For 11 crystals of space group P-6m2, the table gives the minimum direct gaps as we calculate them with LDA, using SIESTA 5.4.2. A relaxation with rev-vdW-DF2 provides the crystal structures for these calculations. The formula alone gives the mean atomic mass, so this column is not a calculated result.

```
crystal,minimum direct gap (eV),mean atomic mass (u)
GaB5As3N3,0.338,32.55
W2Se3S,0.830,106.11
AlB5P3N3,0.566,18.00
MgSnSeS,0.406,63.51
WMoSe4,1.319,99.28
WMoS4,1.546,68.01
BN,4.257,12.41
Al2PN,0.847,24.74
AlBN2,1.741,16.45
GaB5P3N3,0.607,21.56
WMoTe4,0.922,131.70
```

The mean atomic mass does not follow the minimum direct gap in any clear way in this set. The minimum direct gap is largest for BN, at 4.257 eV, and smallest for GaB5As3N3, at 0.338 eV.